### Calculated surface energy and mean nearest-neighbour distance of films that contain tantalum

Below are the surface energy and mean nearest-neighbour distance of 14 films that contain tantalum, obtained from PET-OMAD-S calculations in UPET.

```
crystal	crystal structure	film	surface energy (J/m²)	mean nearest-neighbour distance (Å)
HfTa2Si6(001)	C222	19.9 Å	2.28	2.5732
TaV(100)	Cmmm	9.7 Å	2.65	2.5699
Ta2WSi6(001)	C222	6.6 Å	2.24	2.5682
TaAsP(100)	C2/m	12.1 Å	1.64	2.5389
TaNbAsP(100)	Imm2	10.1 Å	2.52	2.4923
Ta2Be(101)	I4/mcm	7.5 Å	3.00	2.4220
Hf2TaC3(100)	C2/m	6.8 Å	1.95	2.2022
TaMoN2(10-10)	P-3m1	7.5 Å	2.11	2.1144
HfTaC2(11-20)	R-3m	6.4 Å	3.65	2.0978
TaNbB2(010)	Amm2	8.2 Å	3.91	2.0835
Ta2Nb2C3(11-20)	R3m	6.2 Å	3.39	2.0805
TaNbN2(010)	Pmc2_1	5.7 Å	1.52	2.0328
Ta2WCN2(010)	Amm2	9.2 Å	3.27	2.0081
NaTaO3(001)	Pnma	8.3 Å	1.27	1.9977
```

Across the table, the surface energy varies without evident dependence on the mean nearest-neighbour distance. The 4 crystals that contain carbon have a mean surface energy of 3.06 J/m², the others one of 2.31 J/m². Although the mean nearest-neighbour distance is almost equal for the two crystals (2.1144 Å for TaMoN2(10-10), 2.0978 Å for HfTaC2(11-20)), they differ clearly in surface energy (2.11 J/m² against 3.65 J/m²). The lowest surface energy, 1.27 J/m², belongs to NaTaO3(001), and the highest, 3.91 J/m², to TaNbB2(010).